Calculated volume per atom, elastic constant C12 and formation energy for crystals of space group P3m1

This table lists the volume per atom, elastic constant C12 and formation energy of 16 crystals of space group P3m1. We calculate all values with MACE-MPA-0 in MACE.

| crystal | volume per atom (Å³) | C12 (GPa) | formation energy (eV/atom) |
|---|---|---|---|
| HfCr5CN5 | 8.940 | 137.9 | -0.4945 |
| ZrTiVN3 | 10.123 | 153.6 | -1.4734 |
| ZrHfAlN3 | 10.988 | 164.2 | -1.4704 |
| Mg4Si3SnN8 | 11.959 | 111.4 | -0.7551 |
| Co5Pt3SiGe3 | 13.258 | 214.8 | -0.2445 |
| NbCo3Ru2 | 13.276 | 174.3 | 0.1747 |
| AlGa2PN2 | 13.899 | 65.5 | -0.5377 |
| Si4Ge2SnC3 | 14.862 | 78.4 | 0.0498 |
| LaErO3 | 15.058 | 137.5 | -3.6222 |
| TiMnAsP | 15.525 | 15.1 | -0.6745 |
| In3Cu2Au4Pd3 | 20.149 | 88.3 | 0.0081 |
| GaIn2As2N | 22.639 | 44.1 | -0.0353 |
| Ge3Pb2C | 24.772 | 32.9 | 0.5467 |
| In6As3P2N | 26.160 | 55.4 | -0.1008 |
| AlGa4InSb6 | 30.791 | 34.6 | -0.1503 |
| HgPbS2 | 31.657 | 23.0 | -0.2327 |

At 214.8 GPa, the elastic constant C12 of Co5Pt3SiGe3 is the highest in the table. TiMnAsP sits at the other end with 15.1 GPa. The volume per atom and the elastic constant C12 tend to move in opposite directions: a larger volume per atom usually comes with a lower elastic constant C12. Co5Pt3SiGe3 and HfCr5CN5 run against this tendency: Co5Pt3SiGe3 has the larger volume per atom (13.258 Å³ against 8.940 Å³), yet its elastic constant C12 is higher (214.8 GPa against 137.9 GPa).